**Crystals of space group Immm: mean nearest-neighbour distance and formation energy**

Calculations with r2SCAN in GPAW provide the mean nearest-neighbour distance and formation energy of the 11 crystals of space group Immm shown in the table below.

\begin{tabular}{lrr}
\hline
crystal & mean nearest-neighbour distance (Å) & formation energy (eV/atom) \\
\hline
HfNb3O8 & 2.0178 & -2.969 \\
NbW3Si8 & 2.6254 & -0.334 \\
CuAgAu2Sn2 & 2.7529 & -0.042 \\
Ge2PbS3 & 2.7015 & -0.299 \\
Sr2PdO3 & 2.1783 & -2.257 \\
VPt2 & 2.6966 & -0.581 \\
Sr2PdSe3 & 2.6959 & -1.578 \\
Ge2PbSe3 & 2.8181 & -0.282 \\
TaNb2N3 & 2.1694 & -1.079 \\
SiGeSn2O8 & 1.8615 & -2.005 \\
Sr2PdS3 & 2.5747 & -1.712 \\
\hline
\end{tabular}

The mean nearest-neighbour distance and the formation energy rise together in most cases, though not in every pair of crystals. One departure concerns Sr2PdS3 and TaNb2N3. With a mean nearest-neighbour distance of 2.5747 Å, Sr2PdS3 exceeds TaNb2N3 (2.1694 Å), while its formation energy, at −1.712 eV/atom, is lower than that of TaNb2N3, at −1.079 eV/atom. Within this set, the largest mean nearest-neighbour distance belongs to Ge2PbSe3 (2.8181 Å), while the smallest mean nearest-neighbour distance is found for SiGeSn2O8 (1.8615 Å).